## A survey of crystals of three elements by calculated minimum optical phonon frequency, Young's modulus and bulk modulus

The table below collects the calculated minimum optical phonon frequency, Young's modulus and bulk modulus of 8 crystals of three elements, obtained with rVV10 in VASP.

```
crystal   structure  min. optical phonon at Γ (cm⁻¹)  Young's modulus (GPa)  bulk modulus (GPa)
GePbC2        P-6m2                           −263.8                     75                55.6
NbWTe4        P-6m2                             20.7                     58                38.9
WMoTe4         Pmma                             21.6                     67                41.5
MoTeSe       P6_3mc                             23.4                     72                46.0
MgSc2Se4       R-3m                             23.4                     24                33.7
GeSnS2       Pmn2_1                             40.2                     46                31.1
ScSiTe3       P-31m                             54.1                     42                28.6
ScSiSe3       P-31m                             69.9                     47                33.1
```

With 69.9 cm⁻¹, ScSiSe3 has the highest minimum optical phonon frequency in the table, and GePbC2 has the lowest, at −263.8 cm⁻¹. Crystals with a higher minimum optical phonon frequency mostly have a lower bulk modulus. An exception appears with MoTeSe and NbWTe4. Although MoTeSe has the higher minimum optical phonon frequency (23.4 cm⁻¹ against 20.7 cm⁻¹), its bulk modulus of 46.0 GPa is higher than the 38.9 GPa of NbWTe4. Negative values in the phonon table are the conventional way of listing imaginary frequencies. Where they occur, the structure is not stable in the form given.